# Calculated net spin moments per atom of crystals that contain cobalt

For 13 crystals that contain cobalt, the net spin moments per atom were calculated with PBEsol using GPAW and are given below. Mean atomic masses follow from the composition and are not outputs of the calculations.

```
crystal      structure  mean atomic mass (u)  net moment per atom (μB)
HfCo5NiGe6        Cmm2                    74                      0.00
CaCo2Pb9        P6/mmm                   169                      0.09
CoRu                Cm                    80                      0.18
CoPtMo6           Pm-3                   104                      0.20
Ti2Ta2Co5Ni       P4mm                    81                      0.34
FeCo2WP2        Pmn2_1                    70                      0.37
Co8Sb3As          P4mm                    76                      0.44
Al2Co3Ru3        P-6m2                    67                      0.53
Co2Ru        CdI2 type                    73                      0.88
CoPd             P-3m1                    83                      1.05
Fe2Co4AgSi        R-3m                    60                      1.19
Co4Cu               Cm                    60                      1.26
Fe5Co4Ni          R-3m                    57                      2.10
```

A higher mean atomic mass mostly goes with a smaller net spin moment per atom. The trend does not hold for CoPd and HfCo5NiGe6. Although the mean atomic mass of CoPd is higher (83 u versus 74 u), its net spin moment per atom, 1.05 μB, is larger than that of HfCo5NiGe6, 0.00 μB. A nearly equal mean atomic mass does not imply a similar net spin moment per atom: HfCo5NiGe6 and Co2Ru show 74 u and 73 u, but 0.00 μB and 0.88 μB. A mean net spin moment per atom of 1.22 μB is found for the 3 crystals that contain iron, against 0.50 μB for all others.